### Calculated volume per atom, density of states near the Fermi level and formation energy of crystals of space group P-6m2 that contain nitrogen

What follows is a table of volume per atom, density of states near the Fermi level and formation energy for 8 crystals of space group P-6m2 that contain nitrogen, computed with the unnamed code at the r2SCAN level.

<table>
<tr><th>crystal</th><th>volume per atom (Å³)</th><th>DOS within 0.2 eV of the Fermi level (states/eV per atom)</th><th>formation energy (eV/atom)</th></tr>
<tr><td>WMoN2</td><td>10.16</td><td>0.516</td><td>-0.30</td></tr>
<tr><td>TaMoN2</td><td>10.45</td><td>0.461</td><td>-0.82</td></tr>
<tr><td>NbMoN2</td><td>10.46</td><td>0.454</td><td>-0.84</td></tr>
<tr><td>VMoN2</td><td>9.30</td><td>0.471</td><td>-0.90</td></tr>
<tr><td>ZrMoN2</td><td>10.95</td><td>0.397</td><td>-1.00</td></tr>
<tr><td>ZrNbN2</td><td>11.29</td><td>0.375</td><td>-1.57</td></tr>
<tr><td>ZrTiN2</td><td>10.79</td><td>0.280</td><td>-1.80</td></tr>
<tr><td>ZrHfN2</td><td>11.83</td><td>0.259</td><td>-1.88</td></tr>
</table>

Across the table, crystals with a larger volume per atom tend to have a lower density of states near the Fermi level, although the trend is not strict. An example that runs the other way is WMoN2, whose volume per atom of 10.16 Å³ is larger than the 9.30 Å³ of VMoN2, while its density of states near the Fermi level, 0.516 states/eV per atom, is higher than the 0.471 states/eV per atom found for VMoN2. For the 4 crystals that contain zirconium, the mean volume per atom comes to 11.21 Å³, against 10.09 Å³ for the other entries.